Calculated density of states near the Fermi level and mean nearest-neighbour distance of 8 crystals that contain tungsten are given below. Method: TPSS. Program: VASP.

```
crystal          DOS within 0.2 eV of the Fermi level (states/eV per atom)  mean nearest-neighbour distance (Å)
Ta2WN3 (P-6)                                                          0.39                               2.0818
Co3Rh3W2 (Amm2)                                                       0.55                               2.5669
TiWSi4 (Amm2)                                                         0.52                               2.5594
W3Mo2 (Fmmm)                                                          0.53                               2.7356
WAs (I4_1md)                                                          0.63                               2.5537
Ta2W3C2N3 (Pm)                                                        0.20                               2.2019
TiAlPtW (P4mm)                                                        0.78                               2.6894
WSiC2 (P3m1)                                                          0.29                               1.9346
```

Density of states near the Fermi level ranges from 0.20 states/eV per atom for Ta2W3C2N3 to 0.78 states/eV per atom for TiAlPtW. Mean nearest-neighbour distance and density of states near the Fermi level tend to rise together: where mean nearest-neighbour distance is larger, density of states near the Fermi level is mostly higher. The tendency does not hold for W3Mo2 and WAs. Although the mean nearest-neighbour distance of W3Mo2 (2.7356 Å) is larger than that of WAs (2.5537 Å), its density of states near the Fermi level (0.53 states/eV per atom) is lower than that of WAs (0.63 states/eV per atom).